## Comparing crystals that contain germanium by formation energy, band gap and mean nearest-neighbour distance

The table below lists the formation energy, band gap and mean nearest-neighbour distance of 15 crystals that contain germanium, all calculated with rev-vdW-DF2 in VASP.

```
crystal       structure  formation energy (eV/atom)  band gap (eV)  mean nearest-neighbour distance (Å)
Ti2GePbO6          P4mm                     -2.4477           1.47                                1.956
GePbO2             Pnma                     -1.3006           1.76                                2.002
TiAlGeN           P-6m2                     -0.4618           0.00                                2.372
GeSnS2               P1                     -0.4927           0.92                                2.514
SiGeSn2             R3m                      0.0818           0.00                                2.540
Ge4Se3S             R3m                     -0.2806           0.19                                2.588
AlGe2BiS5          P3m1                     -0.5668           0.46                                2.608
Sc2Ge2Se2S3        P3m1                     -1.1570           0.89                                2.643
GePbBiAs            R3m                      0.0588           0.00                                2.678
Mg2Ge2Te3Se3         Cm                     -0.3979           0.00                                2.689
TiGe3            I4/mmm                     -0.1082           0.00                                2.727
Ga2GeSb2Te7       P-3m1                     -0.1361           0.00                                2.925
Sc2GeSb2Te7        P3m1                     -0.5738           0.43                                2.938
Ge2Bi2Te5           R3m                     -0.1456           0.21                                2.990
GeSb2Te4          I-4m2                     -0.0036           0.00                                3.008
```

The 3 crystals that contain lead have a mean band gap of 1.08 eV, the others one of 0.26 eV. On the whole, the band gap and the formation energy move in opposite directions: a larger band gap tends to come with a lower formation energy. The trend breaks for Ge2Bi2Te5 and TiAlGeN. Ge2Bi2Te5 has a band gap of 0.21 eV and TiAlGeN one of 0.00 eV, yet the formation energy is -0.1456 eV/atom for Ge2Bi2Te5 and -0.4618 eV/atom for TiAlGeN, so higher for Ge2Bi2Te5. GeSnS2 and Sc2GeSb2Te7 are a further case. With a band gap of 0.92 eV against 0.43 eV, GeSnS2 has the larger band gap, and still its formation energy is higher: -0.4927 eV/atom for GeSnS2, -0.5738 eV/atom for Sc2GeSb2Te7.